The change in volume per atom, distance to the site's neighbours, maximum gap near the Fermi level and substitution energy of point defects in crystals that contain aluminium

For 16 point defects in crystals that contain aluminium we compute the change in volume per atom, distance to the site's neighbours, maximum gap near the Fermi level and substitution energy with LDA, using CP2K, and collect the results in the table below.

| crystal | crystal structure | defect | change in volume (%) | mean distance to neighbours (Å) | max. gap near the Fermi level (eV) | substitution energy (eV) |
|---|---|---|---|---|---|---|
| Al2CdS4 | spinel | In-doped, cell of 28 atoms | 2.208 | 2.58 | 2.0 | 1.54 |
| Al2PN | P3m1 | Ga-doped, cell of 36 atoms | 0.385 | 2.12 | 0.2 | 1.28 |
| Al3AsPN | Imm2 | Sn-doped, cell of 30 atoms | 1.794 | 2.47 | 0.2 | 1.87 |
| Al2CdSe4 | I4_1/amd | Ag-doped, cell of 28 atoms | −0.843 | 2.54 | 1.3 | 1.39 |
| AlGa4Sb5 | Cm | P-doped, cell of 30 atoms | −2.246 | 2.40 | 0.4 | −0.33 |
| AlSe | P-6m2 | P-doped, cell of 32 atoms | −1.977 | 2.30 | 0.6 | 1.55 |
| Al4Sb2AsP | R3m | Ge-doped, cell of 32 atoms | 0.557 | 2.44 | 0.7 | 1.49 |
| Al2AsP | R3m | Ge-doped, cell of 28 atoms | 0.244 | 2.41 | 1.0 | 2.03 |
| Al5InN6 | Cm | Ga-doped, cell of 24 atoms | 0.774 | 1.97 | 2.6 | 1.84 |
| AlCuSe2 | I-42d | Si-doped, cell of 32 atoms | 0.554 | 2.44 | 0.6 | 2.52 |
| Al3BAs2P2 | P3m1 | Zn-doped, cell of 32 atoms | 2.426 | 2.28 | 0.4 | −0.84 |
| Al6As5P | Pm | Mg-doped, cell of 24 atoms | 1.469 | 2.52 | 1.4 | 1.07 |
| Al2Ga3As2P3 | R3m | Si-doped, cell of 30 atoms | −0.264 | 2.36 | 1.3 | 1.43 |
| AlGa4P5 | R3m | Si-doped, cell of 30 atoms | 0.693 | 2.37 | 1.2 | 2.35 |
| Ga3AlAs4 | Pmm2 | Ge-doped, cell of 32 atoms | 1.026 | 2.48 | 0.6 | 1.47 |
| Al2InAs3 | C222 | Ge-doped, cell of 24 atoms | 0.309 | 2.48 | 0.8 | 1.59 |

Si-doped AlCuSe2 shows the highest substitution energy in the table (2.52 eV), while Zn-doped Al3BAs2P2 shows the lowest (−0.84 eV). In this table the substitution energy and the maximum gap near the Fermi level show no clear relation. Consider In-doped Al2CdS4 and P-doped AlSe. Their substitution energy nearly coincides at 1.54 eV and 1.55 eV, while the maximum gap near the Fermi level takes the distinct values 2.0 eV and 0.6 eV. Throughout, the defects are neutral, and the pure elements serve as the reference for the atoms that are exchanged.